The table lists the lattice parameter b, lattice parameter c, formation energy and volume per atom of 6 crystals of space group Ccce. All values were calculated with LDA in Quantum ESPRESSO 7.5.

```
crystal    b (Å)  c (Å)  formation energy (eV/atom)  volume per atom (Å³)
PtPb4    11.9155   6.60                       -0.13                  26.0
PtSb4    11.9954   6.41                       -0.08                  24.2
AuSn4    11.6448   6.38                       -0.12                  24.1
PtSn4    11.3033   6.33                       -0.32                  22.8
Cd4Pt    12.2225   6.02                       -0.01                  22.1
Al4Pt    11.4095   5.47                       -0.39                  17.0
```

At 26.0 Å³, the volume per atom of PtPb4 is the largest in the set. At 17.0 Å³, that of Al4Pt is the smallest. The crystals follow one and the same sequence whether they are ranked by lattice parameter c or by volume per atom.